### Change in volume per atom and distance to the site's neighbours of aluminium-doped crystals

This table holds calculated values for 13 aluminium-doped crystals. It gives their change in volume per atom and distance to the site's neighbours. MACE-MPA-0 in MACE 0.3.16 was used.

| crystal | crystal structure | defect | change in volume (%) | mean distance to neighbours (Å) |
|---|---|---|---|---|
| SiGe5N8 | I-4 | Al-doped, cell of 28 atoms | -0.65 | 1.883 |
| Si4SnC5 | Cm | Al-doped, cell of 30 atoms | 1.11 | 2.030 |
| Mn2SiS4 | Pnma | Al-doped, cell of 28 atoms | -1.08 | 2.474 |
| MgHgS2 | P-4m2 | Al-doped, cell of 32 atoms | -1.90 | 2.303 |
| CoNi2Si6 | Immm | Al-doped, cell of 36 atoms | 0.44 | 2.418 |
| Si5Ge3 | P3m1 | Al-doped, cell of 32 atoms | 0.51 | 2.451 |
| HfSiC2 | R3m | Al-doped, cell of 28 atoms | 1.39 | 2.198 |
| MnZn4Se5 | R3m | Al-doped, cell of 30 atoms | -0.13 | 2.451 |
| SiGe3 | Cm | Al-doped, cell of 36 atoms | 0.38 | 2.474 |
| Ge3N4 | P6_3/m | Al-doped, cell of 28 atoms | 0.38 | 1.863 |
| MnCoB4 | Pmm2 | Al-doped, cell of 24 atoms | 2.62 | 2.187 |
| Mn3Ni3AsP2 | P-6 | Al-doped, cell of 27 atoms | 1.82 | 2.432 |
| Si3Ge5 | P-43m | Al-doped, cell of 32 atoms | 0.80 | 2.480 |

Knowing the change in volume per atom does not help to predict the distance to the site's neighbours in this set. The largest value of the change in volume per atom is 2.62 %, for Al-doped MnCoB4. The smallest is -1.90 %, for Al-doped MgHgS2.